**Table: ionisation energy, minimum direct gap and electron affinity for films that contain arsenic**

This page gives calculated ionisation energy, minimum direct gap and electron affinity for 10 films that contain arsenic. The calculations were done in GPAW at the PBEsol level.

```
crystal,crystal structure,film,ionisation energy (eV),minimum direct gap (eV),electron affinity (eV)
AlIn5As6(010),Cm,6.4 Å,5.040,0.722,4.57
CdGeAs2(110),I-42d,8.4 Å,4.994,0.800,4.43
GaAlAs2(11-20),R3m,12.1 Å,5.152,1.244,4.28
Al2InAs3(100),I-4m2,8.2 Å,5.169,1.386,4.20
AlInSbAs(11-20),P3m1,8.7 Å,5.092,1.190,3.90
Ga2In2Sb3As(11-20),–,"9 Å, As at the surface",4.929,1.075,3.89
Ga3Sb2As(11-20),P3m1,4.2 Å,4.990,1.376,3.88
Al3SbAs2(100),Imm2,4.1 Å,5.479,1.791,3.77
Ga5SbAs4(010),Cm,4.1 Å,5.157,1.588,3.75
LiBeAs(100),P4/nmm,7.5 Å,4.090,1.497,2.85
```

In terms of electron affinity, LiBeAs(100) sits at the low end with 2.85 eV and AlIn5As6(010) at the high end with 4.57 eV. On the whole, the minimum direct gap and the electron affinity move in opposite directions: a larger minimum direct gap tends to come with a smaller electron affinity. GaAlAs2(11-20) and Ga2In2Sb3As(11-20) do not follow this. The minimum direct gap of GaAlAs2(11-20) is larger (1.244 eV versus 1.075 eV), but its electron affinity of 4.28 eV is larger than the 3.89 eV of Ga2In2Sb3As(11-20).